### Volume per atom, density and band gap of crystals of the NiAs type

For 6 crystals of the NiAs type, volume per atom, density and band gap were computed. The method was r2SCAN+D3(BJ), and the program was the unnamed code. The table shows the results. The mean atomic mass follows directly from the formula. It was not calculated.

| crystal | volume per atom (Å³) | density (g/cm³) | band gap (eV) | mean atomic mass (u) |
|---|---|---|---|---|
| SiC | 8.20 | 4.06 | 0.0 | 20.05 |
| NbN | 10.54 | 8.42 | 0.0 | 53.46 |
| ZnS | 16.12 | 5.02 | 0.8 | 48.72 |
| BaO | 20.30 | 6.27 | 2.9 | 76.66 |
| SrO | 16.70 | 5.15 | 3.5 | 51.81 |
| MgS | 17.35 | 2.70 | 4.1 | 28.18 |

BaO has the largest volume per atom in the table, 20.30 Å³. The smallest volume per atom belongs to SiC, with 8.20 Å³. Crystals with a larger volume per atom mostly have a larger band gap as well. Compare BaO and SrO. For BaO, the volume per atom is 20.30 Å³, for SrO it is 16.70 Å³. So the volume per atom of BaO is larger. But the band gap of BaO, 2.9 eV, is smaller than that of SrO, 3.5 eV.